# Crystals of space group I4mm and their calculated density and mean nearest-neighbour distance

We have now completed PBE calculations in GPAW for 9 crystals of space group I4mm, and the table below gives the resulting density and mean nearest-neighbour distance for each of them.

| crystal | density (g/cm³) | mean nearest-neighbour distance (Å) |
|---|---|---|
| Li3AgBrCl3 | 3.2 | 2.52 |
| K2WBrCl5 | 3.4 | 2.66 |
| TaVSe5 | 3.9 | 2.38 |
| Ca4BiAs | 4.0 | 3.11 |
| BaCu2PBr | 5.0 | 2.71 |
| SrLaAlO4 | 5.8 | 2.10 |
| LaYCdO4 | 6.2 | 2.13 |
| ZnPb2Te2Se | 7.5 | 2.85 |
| CoPt3Si4 | 11.2 | 2.41 |

The highest density in the table belongs to CoPt3Si4 (11.2 g/cm³), and the lowest to Li3AgBrCl3 (3.2 g/cm³). We see no clear relation between the mean nearest-neighbour distance and the density in this table.